## Calculated volume per atom and band gap of crystals of space group Cmcm that contain oxygen

For 17 crystals of space group Cmcm that contain oxygen, the volume per atom and band gap given here were obtained from PBE calculations carried out with the unnamed code. The mean atomic mass listed in the table is not a result of the calculations but follows directly from the chemical formula.

| crystal | mean atomic mass (u) | volume per atom (Å³) | band gap (eV) |
|---|---|---|---|
| AlO2 | 19.66 | 8.9 | 0.0 |
| Ga2O3 | 37.49 | 9.7 | 1.2 |
| MgNb2O4 | 39.16 | 10.6 | 0.0 |
| H6C2SO2 | 8.56 | 11.3 | 5.9 |
| SrTi2O4 | 35.34 | 11.6 | 0.0 |
| MgO | 20.15 | 12.2 | 3.0 |
| MgNb2O5 | 36.26 | 12.5 | 0.0 |
| HfNb2O5 | 55.54 | 13.5 | 0.1 |
| HfSi3O2 | 49.12 | 14.4 | 0.0 |
| SrHf2O5 | 65.57 | 15.6 | 4.5 |
| Na2GeO2 | 30.12 | 15.8 | 0.2 |
| BaZr2O5 | 49.97 | 16.8 | 3.9 |
| SnBi2O5 | 77.08 | 17.4 | 1.9 |
| La2SnO5 | 59.57 | 17.9 | 2.9 |
| SrO | 51.81 | 19.6 | 2.3 |
| SeO | 47.48 | 22.8 | 0.0 |
| KHfO2 | 62.40 | 29.0 | 0.0 |

There is a general tendency for the volume per atom to be larger in crystals whose mean atomic mass is higher. The tendency does not hold for every pair. SrHf2O5 has the higher mean atomic mass (65.57 u against 47.48 u for SeO), yet its volume per atom of 15.6 Å³ is smaller than that of SeO, at 22.8 Å³.

The comparison of Ga2O3 with MgO yields an exception too, because the mean atomic mass of Ga2O3 is higher (37.49 u against 20.15 u) and yet its volume per atom is smaller, 9.7 Å³ as opposed to 12.2 Å³ for MgO. Of all the crystals in the table, KHfO2 shows the largest volume per atom (29.0 Å³) and AlO2 the smallest (8.9 Å³).